The table below lists the formation energy and density of states near the Fermi level of 9 crystals that contain cobalt, all of which I calculated with LAK in VASP.

\begin{tabular}{lrrr}
\hline
crystal & structure & formation energy (eV/atom) & DOS within 0.2 eV of the Fermi level (states/eV per atom) \\
\hline
NbAlCo2 & Heusler & -0.42 & 0.20 \\
CoIrSi4 & P4/mmm & -0.32 & 0.28 \\
CoPdSi2 & Pmc2\_1 & -0.25 & 0.29 \\
CoNiSi4 & P4/mmm & -0.23 & 0.18 \\
CoPdSi4 & P4/mmm & -0.09 & 0.22 \\
Ta2Co3Ru3 & Pmmm & -0.01 & 0.95 \\
CoRuSiGe & P4mm & -0.01 & 0.53 \\
CoPdSiGe & P4mm & 0.01 & 0.53 \\
Co2WMo & Cmmm & 0.36 & 0.57 \\
\hline
\end{tabular}

No crystal here exceeds the formation energy of Co2WMo, which is 0.36 eV/atom, and none falls below that of NbAlCo2, which is -0.42 eV/atom. On the whole, the density of states near the Fermi level is higher where the formation energy is higher. Compare CoNiSi4 and CoIrSi4. Although the formation energy of CoNiSi4 (-0.23 eV/atom) is higher than that of CoIrSi4 (-0.32 eV/atom), the density of states near the Fermi level of CoNiSi4 (0.18 states/eV per atom) is lower than that of CoIrSi4 (0.28 states/eV per atom).